## Maximum zone-centre phonon frequency without LO shift, density and Fermi velocity of crystals of two elements

The table lists the maximum zone-centre phonon frequency without LO shift, density and Fermi velocity of 8 crystals of two elements, calculated with PBE+D3(BJ) in VASP 6.6.1.

| crystal | structure | max. phonon at Γ, no LO shift (cm⁻¹) | density (g/cm³) | mean Fermi velocity (×10⁵ m/s) |
|---|---|---|---|---|
| Ca2O | R-3m | 284.54 | 2.536 | 2.3 |
| NbO2 | R-3m | 543.16 | 5.882 | 2.7 |
| TaSe2 | CdI2 type | 267.96 | 8.931 | 5.7 |
| SrHg | CsCl type | 91.77 | 7.799 | 6.4 |
| InS | rock salt | 132.44 | 5.516 | 7.7 |
| InSe | rock salt | 99.73 | 6.461 | 8.5 |
| LiAg | CsCl type | 353.91 | 6.525 | 9.0 |
| NaZn2 | P6/mmm | 205.40 | 4.772 | 10.1 |

- Sorting by the density leaves the maximum zone-centre phonon frequency without LO shift without any clear pattern.
- TaSe2 has the highest density in the table, 8.931 g/cm³, and Ca2O the lowest, 2.536 g/cm³.
- The density barely separates InSe (6.461 g/cm³) from LiAg (6.525 g/cm³), while the maximum zone-centre phonon frequency without LO shift does: 99.73 cm⁻¹ against 353.91 cm⁻¹.